# Results for crystals of space group Fmm2 that contain nitrogen, lattice parameter a and density

What follows is a table of lattice parameter a and density for 7 crystals of space group Fmm2 that contain nitrogen, computed with PBE in CP2K. Mean atomic masses are taken from the formulas rather than calculated. As a rule, PBE slightly overestimates volumes and therefore slightly underestimates densities.

```
crystal,a (Å),density (g/cm³),mean atomic mass (u)
Sr2Ru2N3F3,7.5790,4.33,47.6
CrW3C2N2,5.5724,13.82,81.9
Ca2Ru2N3F3,7.5290,3.46,38.1
Ba2Ru2N3F3,7.7218,4.73,57.6
K2Na2Pb2PN3,8.4473,4.19,61.2
Ta4C3N,5.7381,14.18,96.7
AlGaIn2N4,6.7487,5.84,47.8
```

By and large, the lattice parameter a is smaller for crystals whose density is higher. Against the tendency, Ba2Ru2N3F3 and Ca2Ru2N3F3 stand the other way round in lattice parameter a: Ba2Ru2N3F3 has the higher density (4.73 g/cm³ vs. 3.46 g/cm³), but a lattice parameter a of 7.7218 Å, which is larger than 7.5290 Å. Of all entries, K2Na2Pb2PN3 shows the largest lattice parameter a, 8.4473 Å, and CrW3C2N2 the smallest, 5.5724 Å.